## Calculated Poisson's ratio and estimated Vickers hardness of crystals of space group P3m1

The table below lists the Poisson's ratio and estimated Vickers hardness of 13 crystals of space group P3m1, calculated with PET-OMAD-S in UPET.

| crystal | Poisson's ratio | estimated Vickers hardness (GPa) |
|---|---|---|
| AlGaInAs3 | 0.28 | 4.6 |
| AlIn2Sb2P | 0.29 | 3.6 |
| Ga2BSb3 | 0.28 | 4.7 |
| AlGa2Sb2As | 0.27 | 4.3 |
| Si5C | 0.26 | 8.8 |
| Al2In6AsP7 | 0.29 | 4.8 |
| AlB5N6 | 0.20 | 35.5 |
| InAlN2 | 0.31 | 10.7 |
| Al2InP2N | 0.30 | 6.4 |
| Al2InSb2As | 0.28 | 3.8 |
| Ga2BP3 | 0.25 | 8.7 |
| GaAlSb2 | 0.27 | 4.0 |
| AlGaIn4Sb6 | 0.29 | 3.2 |

Of the crystals in the table, InAlN2 has the highest Poisson's ratio (0.31) and AlB5N6 the lowest (0.20). For these crystals, knowing the Poisson's ratio gives little indication of the estimated Vickers hardness. Averaged over the 3 crystals that contain boron, the Poisson's ratio is 0.24. For the others the average is 0.28.